Maximum shift of a host atom and defect formation energy for lead vacancies

For 9 lead vacancies, the maximum shift of a host atom and defect formation energy were calculated with PBEsol in GPAW 26.7.0. The values are given below.

| crystal | crystal structure | defect | max. shift of a host atom (Å) | defect formation energy (eV) |
|---|---|---|---|---|
| SiGe2Pb | R3m | Pb vacancy, cell of 27 atoms | 0.83 | 0.4 |
| SnPbTeS | R3m | Pb vacancy, cell of 27 atoms | 0.25 | 1.0 |
| Pb2TeSe | C2/m | Pb vacancy (next to 2 Se and 4 Te), cell of 23 atoms | 0.23 | 1.8 |
| Li3Pb | Fm-3m | Pb vacancy, cell of 31 atoms | 0.20 | 1.5 |
| Pb2SeS | R-3m | Pb vacancy, cell of 27 atoms | 0.18 | 2.3 |
| Sn2Pb2SeS3 | Cm | Pb vacancy (next to 5 S and 1 Se), cell of 31 atoms | 0.17 | 1.2 |
| SiPbC2 | P3m1 | Pb vacancy (site 2 of 3), cell of 35 atoms | 0.16 | 3.9 |
| CdPbTeSe | R3m | Pb vacancy, cell of 27 atoms | 0.14 | 1.5 |
| Li4PbSe2I2 | P4/mmm | Pb vacancy, cell of 35 atoms | 0.09 | 2.6 |

A higher defect formation energy tends to go with a smaller maximum shift of a host atom, though not in every case. Against the tendency, the maximum shift of a host atom of the Pb vacancy in Pb2TeSe is larger than that of the Pb vacancy in Sn2Pb2SeS3 (0.23 Å against 0.17 Å), although the Pb vacancy in Pb2TeSe has the higher defect formation energy (1.8 eV against 1.2 eV). Of all entries, the defect formation energy is highest for the Pb vacancy in SiPbC2, at 3.9 eV, and lowest for the Pb vacancy in SiGe2Pb, at 0.4 eV.